Calculated values of formation energy and volume per atom are given for 12 crystals of space group Immm. The calculations used SevenNet-0 in SevenNet 0.13.0. The mean atomic mass is not a calculated result but follows from the formula.

| crystal | mean atomic mass (u) | formation energy (eV/atom) | volume per atom (Å³) |
|---|---|---|---|
| Si3GeO8 | 23.7 | -2.38 | 8.426 |
| Mg4ZnO5 | 24.3 | -2.46 | 9.743 |
| Si3SnO8 | 27.6 | -2.28 | 9.172 |
| Sc3CoC4 | 30.2 | -0.54 | 11.185 |
| YSc2Al2N5 | 30.3 | -1.45 | 11.230 |
| YAl2N3 | 30.8 | -1.18 | 10.878 |
| Si3PbO8 | 35.0 | -1.98 | 9.665 |
| HfSi2GeO8 | 36.3 | -2.50 | 9.659 |
| Ti2NbC3 | 37.4 | -0.82 | 10.616 |
| CoNi2Si6 | 38.3 | -0.42 | 13.199 |
| ZrHf3O8 | 62.9 | -3.51 | 12.871 |
| TaNb2C3 | 67.1 | -0.57 | 11.374 |

CoNi2Si6 has the largest volume per atom (13.199 Å³), while Si3GeO8 has the smallest volume per atom (8.426 Å³). On the whole, the volume per atom rises with the mean atomic mass. For HfSi2GeO8 and Sc3CoC4 the order is different: HfSi2GeO8 has the higher mean atomic mass (36.3 u versus 30.2 u), while its volume per atom (9.659 Å³) is smaller than that of Sc3CoC4 (11.185 Å³). With one element replaced by the next one down its group each time, the volume per atom rises throughout: Si3GeO8 8.426 Å³, Si3SnO8 9.172 Å³, Si3PbO8 9.665 Å³. Crystals that contain oxygen (6 in the table) average 9.923 Å³ in volume per atom, and the rest 11.414 Å³.